Mean nearest-neighbour distance and Debye temperature of crystals with the rock-salt structure

The table below lists the mean nearest-neighbour distance and Debye temperature of 18 crystals with the rock-salt structure, all calculated with PET-MAD-S 1.6 in UPET 0.3.1.

```
crystal  mean nearest-neighbour distance (Å)  elastic Debye temperature (K)
VN                                    2.0526                          678.8
MgO                                   2.1012                          961.2
TiN                                   2.1207                          831.1
CdO                                   2.3521                          368.1
YN                                    2.4536                          610.3
NbGe                                  2.6204                          287.0
LuS                                   2.6867                          304.4
GeS                                   2.7094                          351.1
MgSe                                  2.7381                          402.3
InS                                   2.8185                          250.8
GeSe                                  2.8191                          301.1
InAs                                  2.8431                          245.1
SnAs                                  2.8806                          266.7
GaTe                                  2.9306                          239.1
SnSe                                  3.0148                          229.1
LaSe                                  3.0506                          248.8
SnTe                                  3.1934                          185.7
CsBr                                  3.6568                          111.5
```

Among these crystals, CsBr has the largest mean nearest-neighbour distance, at 3.6568 Å, while VN has the smallest, at 2.0526 Å. In most cases, a crystal with a larger mean nearest-neighbour distance than another has a lower Debye temperature.

An example of an exception is provided by MgSe and NbGe. The mean nearest-neighbour distance is larger for MgSe (2.7381 Å) than for NbGe (2.6204 Å), but the Debye temperature is higher for MgSe, at 402.3 K against 287.0 K. The comparison of LaSe with GaTe gives a further case of this kind. With a mean nearest-neighbour distance of 3.0506 Å, LaSe lies above GaTe at 2.9306 Å, and still its Debye temperature (248.8 K) is higher than that of GaTe (239.1 K).